# Point defects in crystals that contain silicon: maximum atomic spin moment and maximum gap near the Fermi level

The table lists maximum atomic spin moment and maximum gap near the Fermi level for 15 point defects in crystals that contain silicon, calculated with r2SCAN in the unnamed code. Atomic positions and cell parameters were taken from a preceding PBE relaxation.

```
crystal      crystal structure                                            defect  max. spin moment of an atom (μB)  max. gap near the Fermi level (eV)
MgHfSi2O7                   C2                         B-doped, cell of 33 atoms                             0.444                                 4.5
ZrHfSi2O8                  I-4                      Zr vacancy, cell of 59 atoms                             0.408                                 3.8
SiO2                        P1                        As-doped, cell of 24 atoms                             0.325                                 2.5
Si3GeO8                   P2/m                         N-doped, cell of 48 atoms                             0.602                                 2.5
TiSi2O6                     C2                         N-doped, cell of 36 atoms                             0.546                                 2.4
MgZnSi2N4                 P2_1  Si-on-N antisite (site 2 of 4), cell of 32 atoms                             0.153                                 2.1
WSiO4                    I-4m2                        Al-doped, cell of 24 atoms                             0.304                                 2.0
TiSiO4                      P2                        Sb-doped, cell of 36 atoms                             0.162                                 1.9
Hf2SiSnO8                I-4m2                      Si vacancy, cell of 47 atoms                             0.732                                 1.8
Si3Ge3N8                    Pm        Si vacancy (site 2 of 3), cell of 27 atoms                             0.675                                 1.8
Si5GeN8                     Pm                  N interstitial, cell of 43 atoms                             0.216                                 1.6
ZnAl6SiN8                   Pm  Zn-on-N antisite (site 5 of 6), cell of 32 atoms                             0.070                                 1.5
Si3Ge2SnN8                  Pm        Ge vacancy (site 2 of 2), cell of 27 atoms                             0.635                                 1.4
SiC                     P6_3mc                  C interstitial, cell of 73 atoms                             0.240                                 0.9
Cs3La3Si2I4                 Cc                        Ca-doped, cell of 24 atoms                             0.182                                 0.6
```

Sorting the entries by maximum gap near the Fermi level does not produce any recognizable order in maximum atomic spin moment. Averaged over the 3 crystals that contain hafnium, the maximum gap near the Fermi level is 3.4 eV. Averaged over the rest, it is 1.8 eV. Maximum gap near the Fermi level ranges from 0.6 eV for Ca-doped Cs3La3Si2I4 to 4.5 eV for B-doped MgHfSi2O7.